# Crystals that contain indium: density and mean nearest-neighbour distance

The values in this table are calculated density and mean nearest-neighbour distance for 10 crystals that contain indium, obtained with PBEsol as implemented in GPAW 26.7.0. Mean atomic masses come from the formulas, not from the calculations.

```
crystal     structure  mean atomic mass (u)  density (g/cm³)  mean nearest-neighbour distance (Å)
Al2GaInSb4       Pmm2                 90.69             5.00                                2.671
AlIn2Sb2As      I-4m2                 95.84             5.24                                2.661
GaIn2As3         Imm2                 87.35             5.51                                2.521
GaInSe3      P6_3/mmc                 84.29             5.67                                2.586
KIn9Ni2        P6/mmm                 99.16             7.06                                2.784
InCu             P3m1                 89.18             8.30                                2.591
LuMgIn3Tl3      P-4m2                144.61             9.84                                3.199
Ga4In2Au3       P-3m1                122.16             9.96                                2.656
In2CoAu4Sn       Pmm2                149.40            13.03                                2.740
Ta2InMo       Heusler                143.17            13.50                                2.839
```

A higher mean atomic mass is, as a rule, accompanied by a higher density. Al2GaInSb4 and GaInSe3 go against this tendency. The mean atomic mass of Al2GaInSb4 is higher (90.69 u against 84.29 u), yet its density is lower: 5.00 g/cm³ against 5.67 g/cm³. The lower density of Al2GaInSb4 compared with GaInSe3 comes from the room its atoms take up. Its volume per atom is 30.134 Å³ against 24.690 Å³, which more than offsets the heavier atoms of Al2GaInSb4, since density is mass over volume per atom. Another case runs against the trend: AlIn2Sb2As has a higher mean atomic mass than InCu (95.84 u and 89.18 u), but the density of AlIn2Sb2As is lower, with 5.24 g/cm³ against 8.30 g/cm³. AlIn2Sb2As is less dense than InCu even with heavier atoms. Density equals mean atomic mass over volume per atom, and the atoms of AlIn2Sb2As occupy more space (30.368 Å³ against 17.852 Å³). That volume difference is the cause. The density is highest for Ta2InMo (13.50 g/cm³) and lowest for Al2GaInSb4 (5.00 g/cm³).